The table below gives the density of states near the Fermi level and substitution energy of 9 point defects in crystals that contain carbon, all calculated with PBEsol in Quantum ESPRESSO.

| crystal | crystal structure | defect | DOS within 0.4 eV of the Fermi level (states/eV per atom) | substitution energy (eV) |
|---|---|---|---|---|
| Ti2MoCN2 | P-6m2 | S-doped, cell of 24 atoms | 0.558 | 1.687 |
| ZrWCS | P-6m2 | Br-doped, cell of 32 atoms | 0.435 | 2.084 |
| TiWCS | P-6m2 | O-doped, cell of 32 atoms | 0.431 | -0.783 |
| Nb2AlC | P6_3/mmc | B-doped, cell of 32 atoms | 0.359 | 0.421 |
| HfTi3CN3 | R3m | Mo-doped, +4.5% biaxial strain in the (0001) plane, cell of 32 atoms | 0.355 | 2.683 |
| Ti3GeC2 | P6_3/mmc | Zr-doped, cell of 48 atoms | 0.300 | 0.550 |
| ZrTiCN | R3m | O-doped, cell of 28 atoms | 0.299 | -1.902 |
| LiC6 | P6/mmm | Zn-doped, cell of 28 atoms | 0.179 | 3.263 |
| Si3GeC2 | Pmm2 | Ga-doped, cell of 24 atoms | 0.110 | -0.307 |

The density of states near the Fermi level is highest for S-doped Ti2MoCN2 (0.558 states/eV per atom) and lowest for Ga-doped Si3GeC2 (0.110 states/eV per atom). In this table the density of states near the Fermi level and the substitution energy show no clear relation. The 5 crystals that contain titanium have a mean density of states near the Fermi level of 0.389 states/eV per atom. For the others the mean is 0.271 states/eV per atom. The density of states near the Fermi level of Zr-doped Ti3GeC2 is 0.300 states/eV per atom, that of O-doped ZrTiCN 0.299 states/eV per atom, almost equal. Their substitution energies differ clearly, 0.550 eV against -1.902 eV.